For 16 crystals of three elements, the formation energy and net spin moment per atom are given in the following table. The values were obtained from calculations with PBEsol in VASP 6.6.1.

```
crystal	structure	formation energy (eV/atom)	net moment per atom (μB)
CoCu2Ag	I4/mmm	0.30	0.359
Co9CuAg2	Pm	0.20	1.191
MnCu2Sn	Cmcm	0.06	0.816
Fe3Co2Ni2	Cm	0.04	1.766
Ni2Pt7Ir	Cm	0.01	0.210
TiAlAg6	Pmm2	-0.01	0.055
Cr4C3N	Pm-3m	-0.07	0.635
Fe3Pd3Pt2	P-4m2	-0.10	1.335
MnFePd6	P4/mmm	-0.14	1.088
LuCrGe2	Cmcm	-0.23	0.431
Mn3NiN	P-4m2	-0.27	0.000
CoMoB	P-62m	-0.42	0.049
MnAuS2	R-3m	-0.46	0.000
CeGa3Pt	I-4m2	-0.68	0.084
ZnCoO2	P-4m2	-1.04	0.000
Mg2MnS3	I-4m2	-1.11	0.000
```

A mean net spin moment per atom of 1.396 μB is found for the 3 crystals that contain iron, and one of 0.295 μB for all the others. When the crystals are compared in pairs, the one with the higher formation energy usually also has the larger net spin moment per atom.

Not all crystals follow the trend, as CoCu2Ag and Fe3Pd3Pt2 show. The formation energy is higher for CoCu2Ag (0.30 eV/atom versus -0.10 eV/atom), but the net spin moment per atom of CoCu2Ag, 0.359 μB, is smaller than that of Fe3Pd3Pt2, 1.335 μB. Another exception is seen when Ni2Pt7Ir is compared with MnFePd6. Although the formation energy of Ni2Pt7Ir is higher (0.01 eV/atom versus -0.14 eV/atom), the net spin moment per atom of Ni2Pt7Ir is smaller, with 0.210 μB against 1.088 μB.